## Worked example: shear modulus and bulk modulus of crystals of four elements

Here 13 crystals of four elements are set out with their shear modulus and bulk modulus. None of these figures is measured: each was computed with PBEsol+U in the unnamed plane-wave code.

| crystal | structure | shear modulus (GPa) | bulk modulus (GPa) |
|---|---|---|---|
| Sr2TiGeO6 | Fm-3m | 119.81 | 186 |
| Sr2HfGeO6 | Fm-3m | 107.39 | 181 |
| Ba2ZrHfO6 | P4/mmm | 101.98 | 166 |
| BaCaHf2O6 | Fm-3m | 101.59 | 171 |
| BaSrHf2O6 | Cmmm | 100.38 | 162 |
| Ba2ZrSnO6 | P4/mmm | 96.87 | 158 |
| KLaSn2O6 | P4/mmm | 87.92 | 157 |
| KLaZr2O6 | P4/mmm | 86.34 | 167 |
| HfTiPb2O6 | P4mm | 46.67 | 125 |
| Mg3Zn2CdO6 | P31m | 38.40 | 124 |
| Ca2CrWO8 | I-4m2 | 28.92 | 78 |
| AlGaCu2Te4 | I-4 | 25.67 | 55 |
| Mg3Zn2CdSe6 | P31m | 17.58 | 53 |

Of all the crystals listed, Sr2TiGeO6 has the highest bulk modulus (186 GPa) and Mg3Zn2CdSe6 the lowest (53 GPa). As a general tendency, where the shear modulus is higher, the bulk modulus is higher too. Compare BaSrHf2O6 with KLaZr2O6. The shear modulus of BaSrHf2O6 is higher (100.38 GPa against 86.34 GPa), while its bulk modulus is lower (162 GPa against 167 GPa).

Calculations of this sort leave open whether all of these crystals can be made. Some of them exist only on paper.